Mean nearest-neighbour distance and formation energy for a set of crystals that contain zinc

This table covers 12 crystals that contain zinc. The columns give mean nearest-neighbour distance and formation energy, calculated with PBE+D3(BJ) using CP2K.

\begin{tabular}{lrr}
\hline
crystal & mean nearest-neighbour distance (Å) & formation energy (eV/atom) \\
\hline
ZnHgBiI (P3m1) & 2.7992 & -0.129 \\
Zn3Sb2 (Pn-3m) & 2.7262 & 0.213 \\
ZnSe (NiAs type) & 2.6619 & -0.418 \\
ZnHgPI (P3m1) & 2.5564 & -0.280 \\
Zn3CdTe2S2 (Amm2) & 2.4686 & -0.564 \\
ZnGeAs2 (I-42d) & 2.4544 & -0.116 \\
ZnAlCuP2 (Pmmm) & 2.4415 & 0.147 \\
ZnHgCl4 (P-4m2) & 2.4216 & -0.964 \\
Zn6SeSO4 (P-3m1) & 2.2566 & -0.910 \\
ZnSnO3 (R-3) & 2.0475 & -1.470 \\
ZnSiO3 (C2/m) & 1.7700 & -2.104 \\
MgZnH4O4 (C2/m) & 1.2015 & -1.464 \\
\hline
\end{tabular}

On the whole, the formation energy follows the mean nearest-neighbour distance upward. One exception involves ZnSe and ZnAlCuP2. Of the two, ZnSe has the larger mean nearest-neighbour distance, 2.6619 Å to 2.4415 Å. Its formation energy, at -0.418 eV/atom, is lower than the 0.147 eV/atom of ZnAlCuP2.

Averaged over the 4 crystals that contain oxygen, the formation energy is -1.487 eV/atom. The remaining crystals give -0.264 eV/atom. For the formation energy, ZnSiO3 marks the low end of the table and Zn3Sb2 the high end. Consider ZnAlCuP2 and ZnHgCl4. Their mean nearest-neighbour distance is almost equal, at 2.4415 Å and 2.4216 Å. Their formation energy is not, at 0.147 eV/atom and -0.964 eV/atom.